# Crystals of four elements: minimum direct gap and effective electron mass

This table gives the minimum direct gap and effective electron mass of 7 crystals of four elements as calculated with revPBE in VASP 6.6.1. Lattice and atomic positions were taken from an earlier relaxation carried out with PBEsol.

```
crystal     structure  minimum direct gap (eV)  electron mass (mₑ)
LaScSi2O7          C2                    5.015               2.470
LaLuSi2O7          C2                    4.945               0.572
LaAlSi2O7          C2                    4.888               0.525
BaSrZr2O6        Imm2                    3.691               0.676
HfZn2SiO6          R3                    3.576               0.360
HfSiGe2O8        Cmm2                    2.364               0.346
Sc2GaIn2N5        R3m                    1.538               0.378
```

In the minimum direct gap column, the top value is found for LaScSi2O7 and the bottom value for Sc2GaIn2N5, 5.015 eV and 1.538 eV respectively. Crystals with a larger effective electron mass tend to have a larger minimum direct gap as well. The tendency does not hold for BaSrZr2O6 compared with LaLuSi2O7. With 0.676 mₑ its effective electron mass is larger than the 0.572 mₑ of LaLuSi2O7, while its minimum direct gap of 3.691 eV is smaller than 4.945 eV.